**Lattice parameter c and effective hole mass across a set of crystals of space group P31m**

Each row of the table is one of 6 crystals of space group P31m. The columns hold lattice parameter c and effective hole mass. These were obtained from calculations with rev-vdW-DF2 in CP2K.

```
crystal      c (Å)  hole mass (mₑ)
B6AsP2N3    4.9220            0.37
Sc3Al2InN6  5.2208            1.31
Al2Ga3InN6  5.2521            0.47
Y3Al2InN6   5.5047            2.30
Hf3SeS5     5.8328            0.60
Hf3Se5S     6.1223            0.31
```

Of all crystals in the table, Y3Al2InN6 has the largest effective hole mass, with 2.30 mₑ. Hf3Se5S has the smallest, with 0.31 mₑ. In this table, the lattice parameter c and the effective hole mass show no clear relation.